# Crystals that contain phosphorus: transverse speed of sound and band gap

The table lists the transverse speed of sound and band gap of 15 crystals that contain phosphorus. All values were calculated with PBEsol in the unnamed code.

\begin{tabular}{lrrr}
\hline
crystal & structure & transverse speed of sound (km/s) & band gap (eV) \\
\hline
ZnSnSbP & Cc & 2.428 & 0.186 \\
AlP & NiAs type & 4.053 & 0.000 \\
Al2AsP & P-6m2 & 3.367 & 0.000 \\
Zn2Sn2Sb3P & C2 & 2.192 & 0.000 \\
Al6SbAsP4 & C222 & 3.676 & 1.054 \\
In4Sb3P & P-43m & 1.958 & 0.000 \\
In4SbP3 & P-43m & 2.304 & 0.000 \\
AuP2 & P2\_1/c & 2.168 & 0.210 \\
GaIn2AsP2 & Cm & 2.663 & 0.377 \\
In3AsP2 & I-4m2 & 2.437 & 0.221 \\
In2BAsP2 & Cm & 2.880 & 0.000 \\
Al4PN3 & P3m1 & 4.969 & 0.000 \\
AlIn2AsP2 & Cm & 2.767 & 0.875 \\
Ga6SbAsP4 & C222 & 3.135 & 0.732 \\
Zn2Sn2SbP3 & C2 & 2.660 & 0.273 \\
\hline
\end{tabular}

The transverse speed of sound and the band gap show no clear relation in this table. Taken together, the 7 crystals that contain arsenic average 0.466 eV in band gap. The remaining crystals average 0.084 eV.